## Calculated minimum direct gap, effective hole mass and effective electron mass of crystals of three elements

For 10 crystals of three elements, the minimum direct gap, effective hole mass and effective electron mass listed here come from calculations with rSCAN, carried out in GPAW. All values refer to crystal structures that were relaxed beforehand with PBEsol. Unlike the other columns, the mean atomic mass needs no calculation of this kind, since it comes straight from the formula.

```
crystal           minimum direct gap (eV)  hole mass (mₑ)  electron mass (mₑ)  mean atomic mass (u)
CaMgO2 (R-3m)                       5.241             1.0               0.729                 24.10
Zn3SeS2 (P3m1)                      2.153             0.4               0.177                 56.54
GaInS2 (Pmn2_1)                     2.143             0.5               0.290                 62.17
Be4Te3Se (P-4m2)                    2.219             0.3               0.363                 62.23
KSnP (P6_3mc)                       1.365             0.5               0.340                 62.93
NaYSe2 (R-3m)                       3.174             0.5               0.503                 67.46
Lu2H2C (I-4m2)                      1.595             0.5               1.465                 72.79
Sb3AsS3 (R3m)                       2.075             1.1               1.618                 76.63
Ag4SO (P-43m)                       1.138             0.5               0.402                 79.92
Au4SO (P-43m)                       1.445             0.3               0.495                139.32
```

At one end of the range stands CaMgO2, whose minimum direct gap of 5.241 eV is the largest here. At the other end is Ag4SO, with 1.138 eV. As a rule, crystals with a higher mean atomic mass here have a smaller minimum direct gap, though the pattern is not without exceptions. Not every crystal follows suit. Although NaYSe2 exceeds GaInS2 in mean atomic mass, with 67.46 u against 62.17 u, its minimum direct gap of 3.174 eV is larger than that of GaInS2, which is 2.143 eV.